The table lists the density and volume per atom of 10 crystals that contain sulfur, which I calculated with PBE+D3(BJ) in Quantum ESPRESSO. The mean atomic mass requires no calculation beyond the formula itself.

```
crystal            density (g/cm³)  mean atomic mass (u)  volume per atom (Å³)
Mg4SO3 (Pm-3m)                3.17                 22.16                11.594
SiS2 (Ibam)                   2.15                 30.74                23.786
Li2CdSiS4 (I-4)               2.92                 35.33                20.099
Al2SeS (R3m)                  2.99                 41.25                22.898
Zn5Se3S2 (I-4m2)              4.91                 62.79                21.250
BiS2 (Pa-3)                   6.06                 91.03                24.944
Cd4Te2SeS (P3m1)              5.51                101.98                30.721
Ga4Tl4Se7S (P3m1)             6.42                105.08                27.182
HgS (NiAs type)               9.13                116.33                21.157
BiSbTe2S (C2/m)               6.95                123.60                29.529
```

At the top of the range in density is HgS with 9.13 g/cm³, at the bottom SiS2 with 2.15 g/cm³. In general, where the density is higher, the mean atomic mass tends to be higher too. Mg4SO3 and Li2CdSiS4 go against this. Mg4SO3 has the higher density of the two (3.17 g/cm³ against 2.92 g/cm³), but its mean atomic mass of 22.16 u is lower than the 35.33 u of Li2CdSiS4. The lower density of Li2CdSiS4 comes from the room its atoms occupy. Its volume per atom is 20.099 Å³, compared with 11.594 Å³ for Mg4SO3, and this outweighs its heavier atoms.